# Calculated work function, density of states near the Fermi level and mean nearest-neighbour distance for films that contain silicon

Here are 12 films that contain silicon. For each I give the work function, density of states near the Fermi level and mean nearest-neighbour distance as I calculated them at the PBEsol level with Quantum ESPRESSO.

```
crystal          crystal structure    film  work function (eV)  DOS within 0.2 eV of the Fermi level (states/eV per atom)  mean nearest-neighbour distance (Å)
SiGePbC(11-20)                 R3m   5.7 Å                 4.6                                                       0.55                                 2.07
CoNiSi(010)                   Pnma   7.3 Å                 5.0                                                       1.01                                 2.27
Ni2Si(100)                    Pnma   7.4 Å                 4.8                                                       0.64                                 2.29
NiRuSi4(100)                  C2/m  18.6 Å                 5.0                                                       0.31                                 2.32
TaNiSi(110)           half-Heusler   4.0 Å                 4.5                                                       1.47                                 2.36
Ti2NiPtSi2(010)             P2_1/m   3.7 Å                 4.6                                                       0.78                                 2.39
CrMoSi2(001)                  P2_1  14.1 Å                 4.2                                                       0.82                                 2.39
LaMnSi(100)                 P4/nmm   8.0 Å                 2.9                                                       0.98                                 2.47
TiSiGe(010)                   C2/c  16.7 Å                 4.6                                                       0.48                                 2.55
HfMoSi(001)                   Pnma   4.1 Å                 4.4                                                       0.90                                 2.57
SrAuSi3(100)                  I4mm   4.4 Å                 4.1                                                       0.53                                 2.64
LaSi(010)                     Pnma   5.9 Å                 3.1                                                       1.07                                 2.75
```

LaSi(010) comes out on top in mean nearest-neighbour distance at 2.75 Å, while SiGePbC(11-20) sits at the bottom with 2.07 Å. As far as I can see, work function tends to drop as mean nearest-neighbour distance rises in this set. I'd point out NiRuSi4(100) and SiGePbC(11-20) as a counterexample. NiRuSi4(100) has a mean nearest-neighbour distance of 2.32 Å and SiGePbC(11-20) one of 2.07 Å, while their work functions are 5.0 eV and 4.6 eV, so the work function of NiRuSi4(100) is larger. TiSiGe(010) is another exception: its mean nearest-neighbour distance is larger than that of CrMoSi2(001) (2.55 Å against 2.39 Å), yet its work function is larger (4.6 eV against 4.2 eV).